# Distance to the site's neighbours and change in volume per atom of point defects in crystals that contain copper

The following table gives calculated distance to the site's neighbours and change in volume per atom for 10 point defects in crystals that contain copper. The calculations used PBEsol and were carried out in the unnamed plane-wave code.

| crystal | crystal structure | defect | mean distance to neighbours (Å) | change in volume (%) |
|---|---|---|---|---|
| NiCuS2 | P3m1 | Zn-doped, cell of 36 atoms | 2.3480 | 1.1 |
| Sr2CoCu2S2O2 | I4/mmm | Ni-doped, cell of 36 atoms | 2.3199 | −0.4 |
| Na2LiCuSe2 | P-6m2 | Br-doped, cell of 54 atoms | 2.6730 | 2.0 |
| Ga3InCu4O8 | P-3m1 | 12.5% Cl | 2.0897 | 6.7 |
| InCu7O4 | C2/m | F-doped, cell of 24 atoms | 2.0656 | −1.8 |
| Sc4Zn2CuIr | R-3m | Ca-doped, cell of 32 atoms | 2.9242 | 1.3 |
| AlCuSe2 | I-42d | 25% Ag | 2.5647 | 3.1 |
| LaInCu2 | Heusler | Pt-doped, cell of 32 atoms | 2.9547 | 0.6 |
| Al6Cu3IrRu4 | Amm2 | 16.7% Sn | 2.7340 | 5.8 |
| CuBC4N4 | P-43m | Cd-doped, cell of 40 atoms | 2.1450 | 4.0 |

Of the crystals listed, Ga3InCu4O8 with 12.5% Cl has the largest change in volume per atom (6.7 %) and F-doped InCu7O4 has the smallest change in volume per atom (−1.8 %). In this table, change in volume per atom and distance to the site's neighbours show no clear relation to each other.